Below are calculated Poisson's ratio, elastic constant C11 and volume per atom for 11 crystals with the rock-salt structure. The calculations used SCAN and ran in VASP.

```
crystal,Poisson's ratio,C11 (GPa),volume per atom (Å³)
RbF,0.3033,69.8,22.09
NaI,0.2890,40.1,33.13
CsI,0.2813,25.2,58.34
PbSe,0.2662,131.9,29.07
HfN,0.2580,636.0,11.35
SnSe,0.2511,138.3,27.02
PbTe,0.2445,117.7,34.32
TaC,0.2290,766.9,10.98
SnTe,0.2243,126.8,31.86
LiF,0.2115,155.8,7.84
ZrC,0.2028,479.2,13.03
```

In most cases, the crystal with the higher elastic constant C11 has the smaller volume per atom. PbSe and RbF go against the trend. The elastic constant C11 is 131.9 GPa for PbSe and 69.8 GPa for RbF. But the volume per atom is 29.07 Å³ for PbSe and 22.09 Å³ for RbF, so it is larger for PbSe. At the top for volume per atom stands CsI, with 58.34 Å³. At the bottom stands LiF, with 7.84 Å³.